Young's modulus, density and bulk modulus of crystals that contain sodium

The table below covers 8 crystals that contain sodium. The Young's modulus, density and bulk modulus in it were calculated with SevenNet-0+D3(BJ), using SevenNet 0.13.0.

```
crystal,structure,Young's modulus (GPa),density (g/cm³),bulk modulus (GPa)
NaSn2BiO6,P4/mmm,197.31,7.051,156.2
Na2TaNbO6,R3,146.81,5.715,122.8
NaTa3O8,Pmmn,67.61,6.716,65.0
Na2Nb4O11,C2/m,60.10,3.935,54.5
Na2CeYSe4,C2/m,55.80,4.798,40.7
NaPH4O5,P2_1/m,45.03,2.181,38.4
Cs3Na3Br2O2,Fmmm,33.54,3.812,22.5
RbK3Na4Te4,P-43m,8.78,2.874,15.4
```

Now compare Young's modulus with density: crystals with a higher Young's modulus mostly have a higher density too. If you compare Na2TaNbO6 with NaTa3O8, it goes against the trend. Na2TaNbO6 has the higher Young's modulus (146.81 GPa against 67.61 GPa), and still its density (5.715 g/cm³) is lower than that of NaTa3O8 (6.716 g/cm³). For density, the two ends are NaSn2BiO6 at 7.051 g/cm³ and NaPH4O5 at 2.181 g/cm³.